Listed here are the maximum gap near the Fermi level and maximum atomic spin moment of 13 point defects in crystals that contain chlorine. Each value was computed with r2SCAN in VASP. The structures were not relaxed with the method used here. They were relaxed with PBEsol first.

```
crystal      crystal structure                                                                defect  max. gap near the Fermi level (eV)  max. spin moment of an atom (μB)
Sr2NCl                    R-3m  Sr vacancy, +1% biaxial strain in the (0001) plane, cell of 27 atoms                                 1.8                              0.42
BaClF                   P4/nmm                                           F vacancy, cell of 23 atoms                                 4.6                              0.03
LiCl                 rock salt                                             S-doped, cell of 54 atoms                                 6.2                              0.47
Ba2PCl                    R-3m                                                                 25% O                                 1.2                              0.24
Rb2ICl                  P4/mmm                                             S-doped, cell of 32 atoms                                 3.2                              0.49
Li6MgCl8                 Fm-3m                            Cl vacancy (5-fold site), cell of 29 atoms                                 3.8                              0.06
Na5BrCl4                  R-3m                                      H interstitial, cell of 31 atoms                                 2.7                              0.34
CrH12IN4Cl2               C2/m                                    I-on-Cl antisite, cell of 40 atoms                                 2.6                              2.95
Ba2BrClF2                 P4mm                                            Se-doped, cell of 24 atoms                                 3.6                              0.50
Cs2MnCl4                I4/mmm                                     Mn interstitial, cell of 29 atoms                                 1.2                              4.46
Li2CoCl4                  Cmmm                                            Sb-doped, cell of 28 atoms                                 1.0                              2.41
Ca2AsCl                   P3m1                                          Cl vacancy, cell of 35 atoms                                 0.7                              0.03
KClO3                      R3m                                            Ba-doped, cell of 35 atoms                                 5.0                              0.08
```

In this table, the maximum gap near the Fermi level does not clearly track the maximum atomic spin moment.